### Computed maximum zone-centre phonon frequency without LO shift and elastic constant C33 of selected crystals of space group I4mm

This section collects maximum zone-centre phonon frequency without LO shift and elastic constant C33 for 10 crystals of space group I4mm. All values are my own PET-OMat-S results from UPET 0.3.1.

| crystal | max. phonon at Γ, no LO shift (cm⁻¹) | C33 (GPa) |
|---|---|---|
| LaRhSn3 | 223.04 | 116 |
| LuCo2GeSn | 298.36 | 156 |
| Fe2Co2Au3 | 225.08 | 168 |
| VAlMo | 349.71 | 204 |
| AlCuPt | 270.75 | 216 |
| Al3IrW | 374.44 | 255 |
| Ti2V2Si4As3P | 474.79 | 258 |
| PdWSi | 301.03 | 266 |
| ZrHf2CN2 | 568.12 | 489 |
| ZrHfNbN3 | 551.29 | 514 |

I find the largest value of elastic constant C33 for ZrHfNbN3, 514 GPa, and the smallest for LaRhSn3, 116 GPa. Crystals with a higher elastic constant C33 mostly have a higher maximum zone-centre phonon frequency without LO shift as well. PdWSi and Al3IrW go against this: PdWSi has the higher elastic constant C33 of the two (266 GPa against 255 GPa), yet its maximum zone-centre phonon frequency without LO shift is lower (301.03 cm⁻¹ against 374.44 cm⁻¹).

Calculations of this kind do not show whether all of these crystals can be made, and some of them exist only on paper.